Calculated transverse speed of sound, heat capacity at 300 K and Grüneisen parameter of crystals of three elements

Here we collect 9 crystals of three elements together with their transverse speed of sound, heat capacity at 300 K and Grüneisen parameter. Every value was calculated with LDA, using VASP.

```
crystal                transverse speed of sound (km/s)  isobaric heat capacity at 300 K (J/(K·mol of atoms))  Grüneisen parameter at 300 K
HgCdSe2 (P-4m2)                                    1.47                                                 24.11                          0.24
CdZnS2 (P-4m2)                                     2.32                                                 22.76                          0.60
VAlO4 (Cmcm)                                       4.40                                                 16.92                          0.66
ZnCdTe2 (P-4m2)                                    1.79                                                 24.25                          0.71
ZnBeSe2 (P-4m2)                                    2.83                                                 21.89                          0.85
Ba2SeS (P4/mmm)                                    2.28                                                 24.62                          1.42
Sr2NCl (R-3m)                                      2.86                                                 23.44                          1.47
ZrPtSi (half-Heusler)                              2.70                                                 22.99                          1.57
Pb4TeSe3 (Pm-3m)                                   1.90                                                 25.56                          2.37
```

Crystals with a higher transverse speed of sound mostly have a lower heat capacity at 300 K. Ba2SeS and HgCdSe2 go against this. Although Ba2SeS has the higher transverse speed of sound of the two (2.28 km/s and 1.47 km/s), its heat capacity at 300 K of 24.62 J/(K·mol of atoms) is higher than the 24.11 J/(K·mol of atoms) of HgCdSe2. The 3 crystals that contain cadmium have a mean transverse speed of sound of 1.86 km/s, the others one of 2.83 km/s.